We calculated the substitution energy and density of states near the Fermi level of 13 germanium-doped crystals with PBE, using VASP 6.6.1, and collected the results in the table.

| crystal | crystal structure | defect | substitution energy (eV) | DOS within 0.4 eV of the Fermi level (states/eV per atom) |
|---|---|---|---|---|
| AlIn4Sb3N2 | R3m | Ge-doped, cell of 30 atoms | 0.21 | 0.261 |
| Cu3SbSe4 | I-42m | Ge-doped, cell of 32 atoms | -0.56 | 0.416 |
| Cu4SbAs | P4mm | Ge-doped, cell of 24 atoms | 0.10 | 0.316 |
| AlMo3 | Pm-3n | Ge-doped, cell of 32 atoms | 0.29 | 0.468 |
| Ga6SbAs3PN | Cm | Ge-doped, cell of 48 atoms | 0.95 | 0.107 |
| Nb3Al8 | C2/m | Ge-doped, cell of 33 atoms | 0.18 | 0.437 |
| In2SbP | R3m | Ge-doped, cell of 28 atoms | 1.15 | 0.138 |
| Hf6NiSb2 | P-62m | Ge-doped, cell of 27 atoms | -0.18 | 0.664 |
| LiGa2Pd | Heusler | Ge-doped, cell of 32 atoms | 0.41 | 0.268 |
| TiTaAl2 | P2/m | Ge-doped, cell of 36 atoms | -0.16 | 0.866 |
| AlW2Si3 | P4mm | Ge-doped, cell of 24 atoms | 0.55 | 0.333 |
| Ga4In2Sb5P | Pm | Ge-doped, cell of 24 atoms | 0.42 | 0.155 |
| Co4NiSi10 | R-3m | Ge-doped, cell of 45 atoms | 0.62 | 0.291 |

As a rule, the higher the substitution energy, the lower the density of states near the Fermi level, though not without exceptions. One pair that goes against it is Ge-doped AlW2Si3 (substitution energy 0.55 eV, density of states near the Fermi level 0.333 states/eV per atom) and Ge-doped AlIn4Sb3N2 (substitution energy 0.21 eV, density of states near the Fermi level 0.261 states/eV per atom). Ge-doped AlW2Si3 has the higher substitution energy, yet its density of states near the Fermi level is higher. The density of states near the Fermi level ranges from 0.107 states/eV per atom for Ge-doped Ga6SbAs3PN up to 0.866 states/eV per atom for Ge-doped TiTaAl2. Averaged over the 3 crystals that contain phosphorus, the density of states near the Fermi level is 0.133 states/eV per atom. The remaining crystals average 0.432 states/eV per atom. Each defect is neutral, and any atom added or removed comes from or goes to the pure element.